We calculated the formation energy and mean nearest-neighbour distance of 14 crystals that contain indium with RPBE+D3 in GPAW 26.7.0, and the table summarizes the results.

| crystal | structure | formation energy (eV/atom) | mean nearest-neighbour distance (Å) |
|---|---|---|---|
| Li2LaIn | Heusler | −0.4242 | 3.104 |
| InSe | zinc blende | −0.3062 | 2.851 |
| GaInSb2 | P3m1 | −0.1359 | 2.728 |
| BaNaIn3P4 | P-43m | −0.2875 | 2.693 |
| InSe | R3m | −0.5659 | 2.678 |
| NaSrIn3P4 | P-43m | −0.3422 | 2.674 |
| AlInSe3 | Cc | −0.7303 | 2.425 |
| Al2GaInSe6 | P1 | −0.7397 | 2.409 |
| InP | R-3m | −0.1962 | 2.405 |
| GaInO3 | R32 | −1.5934 | 2.063 |
| AlGaIn2O6 | R3 | −1.8528 | 1.999 |
| AlInO3 | R32 | −2.1094 | 1.992 |
| AlInO3 | R3c | −2.1488 | 1.954 |
| Al2GaInO6 | R3 | −2.2205 | 1.931 |

Crystals with a larger mean nearest-neighbour distance mostly have a higher formation energy as well, though this is a tendency and not a strict rule. Compare Li2LaIn with InP. Although Li2LaIn has the larger mean nearest-neighbour distance (3.104 Å versus 2.405 Å), its formation energy of −0.4242 eV/atom is lower than the −0.1962 eV/atom of InP. Looking at the mean nearest-neighbour distance column, the largest value is 3.104 Å for Li2LaIn and the smallest is 1.931 Å for Al2GaInO6.